Listed here are 11 crystals of space group Imm2 together with their effective hole mass and volume per atom, each calculated with LDA in CP2K.

```
crystal      hole mass (mₑ)  volume per atom (Å³)
AlGa6Sb7              0.050                  27.9
ZnCdHgTe3             0.073                  31.5
Al2GaIn2Sb5           0.074                  30.3
Al2GaIn2As5           0.100                  24.2
ZnCd2Te2Se            0.131                  29.3
Cd5TeSeS3             0.153                  26.7
Si5Sn                 0.198                  21.4
Zn5Te2Se2S            0.208                  23.3
Al2GaIn2P5            0.368                  21.7
AlGa2N3               0.522                  10.9
Mg4Cd3O7              1.316                  13.3
```

The largest effective hole mass in the table belongs to Mg4Cd3O7, at 1.316 mₑ. The smallest belongs to AlGa6Sb7, at 0.050 mₑ. Crystals with a larger volume per atom tend to have a smaller effective hole mass. Comparing Al2GaIn2Sb5 with AlGa6Sb7 gives a counterexample. The volume per atom is larger for Al2GaIn2Sb5 (30.3 Å³ against 27.9 Å³), while the effective hole mass is larger (0.074 mₑ against 0.050 mₑ). For Al2GaIn2P5 0.368 mₑ, Al2GaIn2As5 0.100 mₑ, Al2GaIn2Sb5 0.074 mₑ, which differ only by one element taken down its group, the effective hole mass falls from each member to the next.